**Ionisation energy and electron affinity of films that contain oxygen**

Calculated with HSE06@PBE in GPAW 26.7.0: ionisation energy and electron affinity of 15 films that contain oxygen. Before these calculations, all structures had been relaxed with PBE.

| crystal | crystal structure | film | ionisation energy (eV) | electron affinity (eV) |
|---|---|---|---|---|
| SiO2(100) | rutile | 6.3 Å | 10.092 | 3.623 |
| NbBO4(110) | I4_1/amd | 4.4 Å | 9.065 | 4.573 |
| HfGeO4(100) | Cmmm | 9.9 Å | 8.952 | 6.745 |
| Ga2O3(10-11) | R-3c | 6.3 Å | 8.913 | 4.927 |
| AlGaO3(11-20) | R-3 | 7.4 Å | 8.389 | 4.492 |
| Li2NbBiO6(11-20) | R-3 | 7.9 Å | 8.378 | 5.921 |
| GaInO3(100) | C2/m | 19.4 Å | 7.955 | 4.826 |
| Ta2O5(110) | Cmmm | 14.9 Å | 7.678 | 3.545 |
| Li3Al2GaO6(10-10) | P31m | 4.6 Å | 7.346 | 3.448 |
| Zn3SO2(100) | Imm2 | 5.2 Å | 7.198 | 3.909 |
| HfSiO4(001) | P2_1/c | 7.5 Å | 7.072 | 2.141 |
| Li2PdO2(010) | Immm | 7.6 Å | 5.462 | 2.694 |
| CsNa2BO3(100) | Pmmn | 8.8 Å | 5.361 | 2.034 |
| Ba2HfO4(001) | I4/mmm | 13.5 Å | 4.824 | 0.840 |
| Y2O3(0001) | R-3c | 10.1 Å | 4.769 | 0.991 |

The electron affinity ranges from 0.840 eV for Ba2HfO4(001) to 6.745 eV for HfGeO4(100). Sorting by electron affinity brings out a trend. A larger electron affinity generally means a higher ionisation energy. Against the trend, Li2NbBiO6(11-20) has a larger electron affinity than SiO2(100), 5.921 eV against 3.623 eV, and an ionisation energy that is lower, 8.378 eV against 10.092 eV.